**Calculated density and formation energy for crystals that contain tin**

The values in the table are computed ones: the density and formation energy of 16 crystals that contain tin, from SevenNet-0 runs in SevenNet.

```
crystal       structure  density (g/cm³)  formation energy (eV/atom)
V4Co3Ni5Sn4       P-43m             8.66                     -0.1361
Ba3SiGe2Sn3         R32             5.30                     -0.5256
MnCu2SnS4         I-42m             4.32                     -0.4256
Sr2SnPbO6         Fm-3m             6.67                     -1.9246
Co3Pd4Sn4          P3m1             9.76                     -0.2439
GeSnO4           P2_1/m             5.63                     -1.5830
Hf2Ni2Sn         P4/mbm            11.62                     -0.5871
Si2Ge2Sn             Cm             4.37                      0.0536
TiGe2SnO6         Fm-3m             5.41                     -1.4683
TiZn2SnO6            R3             5.77                     -1.9622
Ge2Sn2Pb3C3         R3m             7.74                      0.9161
AlInCu2Sn2O8       C2/m             6.10                     -1.4265
HfSn3S8           P-4m2             4.70                     -0.4956
SnGeSiC             R3m             5.12                      0.4022
Ba2SrSn3O9         Cmmm             6.62                     -2.2239
SiGeSn               Cm             4.64                      0.0753
```

Among these crystals, Ba2SrSn3O9 has the lowest formation energy, -2.2239 eV/atom, while Ge2Sn2Pb3C3 has the highest formation energy, 0.9161 eV/atom. The density does not follow the formation energy in any clear way across these crystals. The 6 crystals that contain oxygen have a mean formation energy of -1.7648 eV/atom, the others one of -0.0967 eV/atom.